### Worked example: the volume per atom and density of crystals that contain iron

The following table gives calculated values for the volume per atom and density of 9 crystals that contain iron. The calculations were carried out in UPET with PET-OMat-S. The mean atomic mass given in the table is not a result of the calculations. It follows directly from the chemical formula.

| crystal | structure | volume per atom (Å³) | density (g/cm³) | mean atomic mass (u) |
|---|---|---|---|---|
| Zr2FePd3 | R-3m | 16.9 | 9.1 | 92.9 |
| Ta2FeRuPb4O12 | I4/mmm | 13.2 | 9.7 | 77.0 |
| Fe3CoPd2 | P3m1 | 13.0 | 9.3 | 73.2 |
| AlFe2Sn | R-3m | 13.5 | 7.9 | 64.3 |
| MnFeNi | Cm | 10.7 | 8.8 | 56.5 |
| AlFe6SnC2 | P4/mmm | 10.8 | 7.8 | 50.5 |
| MgFe4NiO8 | R3m | 11.0 | 4.7 | 31.0 |
| Sc3FeC4 | Immm | 11.2 | 4.4 | 29.8 |
| SrMg2FeH8 | P-3m1 | 9.6 | 2.9 | 16.7 |

Among these crystals, the volume per atom is largest for Zr2FePd3 and smallest for SrMg2FeH8, with values of 16.9 Å³ and 9.6 Å³ respectively. When we compare volume per atom and mean atomic mass, we find that the two tend to rise together: a larger volume per atom mostly goes with a higher mean atomic mass. Not every crystal fits this picture. For Sc3FeC4 the volume per atom is 11.2 Å³, which is larger than the 10.7 Å³ of MnFeNi, but for MnFeNi the mean atomic mass is 56.5 u, and that of Sc3FeC4, 29.8 u, is lower.